**Record of mean nearest-neighbour distance, maximum atomic spin moment and work function for films that contain cobalt**

This entry records the mean nearest-neighbour distance, maximum atomic spin moment and work function of 6 films that contain cobalt. The values came from PBEsol calculations run in VASP.

```
crystal         crystal structure                     film  mean nearest-neighbour distance (Å)  max. spin moment of an atom (μB)  work function (eV)
Co2Ir3(001)                     –  10 Å, Co at the surface                               2.5424                               1.8                4.49
CoCuSn2(11-20)              P-3m1                    4.0 Å                               2.4918                               0.5                4.52
CoRu(11-20)                  R-3m                    7.7 Å                               2.4451                               1.5                4.53
AlCoCu3(001)                    –  10 Å, Co at the surface                               2.4166                               1.1                4.63
AlCo2Pt(110)                 Pmmm                    6.4 Å                               2.4810                               1.4                4.98
FeCo(010)                    Cmmm                    4.0 Å                               2.3533                               2.8                4.98
```

A larger mean nearest-neighbour distance tended to go with a smaller work function in this table. AlCo2Pt(110) and AlCoCu3(001) were one exception. Although AlCo2Pt(110) had the larger mean nearest-neighbour distance (2.4810 Å, against 2.4166 Å for AlCoCu3(001)), its work function of 4.98 eV was larger than the 4.63 eV of AlCoCu3(001).